## Crystals that contain tungsten: densities of states near the Fermi level

For 11 crystals that contain tungsten, densities of states near the Fermi level were calculated with PBE, using GPAW 26.7.0. The results are collected below. All structures were taken from an earlier relaxation with PBEsol. Mean atomic mass follows from the formula alone and is not a result of the calculations.

| crystal | mean atomic mass (u) | DOS within 0.2 eV of the Fermi level (states/eV per atom) |
|---|---|---|
| Ni4W (I4/m) | 83.7 | 0.9 |
| TiRu2W (P4/mmm) | 108.5 | 0.7 |
| NbW (Cmm2) | 138.4 | 0.7 |
| Co3Rh3W2 (Amm2) | 106.7 | 0.6 |
| WMo (Cmm2) | 139.9 | 0.5 |
| TaNbW2Mo2 (Amm2) | 138.9 | 0.5 |
| Ta2WMoP4 (P3m1) | 95.7 | 0.4 |
| TaW7 (P2/m) | 183.5 | 0.4 |
| HfWC (P3m1) | 124.8 | 0.3 |
| WO2 (rutile) | 71.9 | 0.3 |
| TaWCN (Pmm2) | 97.7 | 0.1 |

Across these crystals, the density of states near the Fermi level varies without a clear dependence on the mean atomic mass. The mean density of states near the Fermi level is 0.4 states/eV per atom among the 4 crystals that contain tantalum and 0.6 states/eV per atom among the others.